Computed band gaps in crystals that contain oxygen

The band gaps shown below were computed for 17 crystals that contain oxygen using revTPSS in VASP 6.6.1. Structural relaxation had been carried out beforehand with HSE06, and these structures were used without change. Note that the mean atomic mass is determined by the composition, not by the calculations.

| crystal | structure | band gap (eV) | mean atomic mass (u) |
|---|---|---|---|
| Ba2Al3FeO8 | P3 | 2.08 | 39 |
| SnO2 | P6_222 | 2.31 | 50 |
| SnPbO3 | I4/mcm | 1.94 | 75 |
| CuScO2 | R-3m | 2.28 | 35 |
| ZnGeO3 | R-3 | 2.60 | 37 |
| ZrTi2GeO8 | Cmmm | 2.10 | 32 |
| Ba2GaIn3O8 | P3 | 1.87 | 58 |
| Ba2Al3InO8 | P3 | 3.15 | 43 |
| ZnSnO3 | I4/mcm | 0.67 | 46 |
| SrSnO3 | I4/mcm | 2.08 | 51 |
| Ba2ScAl3O8 | P3 | 4.01 | 38 |
| Ta2O5 | Pbam | 3.14 | 63 |
| SrTiO3 | cubic perovskite | 1.96 | 37 |
| Ba2Sc3GaO8 | P3 | 3.60 | 43 |
| ZnMoO4 | P2/c | 2.43 | 38 |
| Ba2Al3GaO8 | P3 | 4.02 | 40 |
| ZrHfTi2O8 | Cmmm | 2.30 | 41 |

Within this table, the band gap and the mean atomic mass show no clear relation to each other. The crystals ZrTi2GeO8 and SrSnO3 have nearly the same band gap, 2.10 eV and 2.08 eV, yet their mean atomic masses differ clearly, at 32 u and 51 u.

The 4 crystals that contain aluminium have a mean band gap of 3.31 eV, compared with 2.25 eV for the rest. The largest band gap in the table belongs to Ba2Al3GaO8 (4.02 eV), and the smallest to ZnSnO3 (0.67 eV).